Crystals that contain silver and their densities of states near the Fermi level

This section reports the densities of states near the Fermi level of 6 crystals that contain silver. The values were computed at the vdW-DF2 level using SIESTA. The crystal structures had been relaxed with PBE before these calculations. The mean atomic mass is not a calculated result. It follows directly from the chemical formula.

| crystal | structure | mean atomic mass (u) | DOS within 0.2 eV of the Fermi level (states/eV per atom) |
|---|---|---|---|
| Mg2CuAgAs2 | P-4m2 | 62 | 0.070 |
| Mn2NiAg | P4/mmm | 69 | 0.662 |
| Ca2Ga3Ag3 | Pm | 77 | 0.487 |
| CoAg | R-3m | 83 | 0.962 |
| In4CuAg | I422 | 105 | 0.427 |
| AgAu2 | Cmcm | 167 | 0.274 |

The density of states near the Fermi level and the mean atomic mass appear to vary independently of each other within this set. The density of states near the Fermi level ranges from 0.070 states/eV per atom for Mg2CuAgAs2 to 0.962 states/eV per atom for CoAg.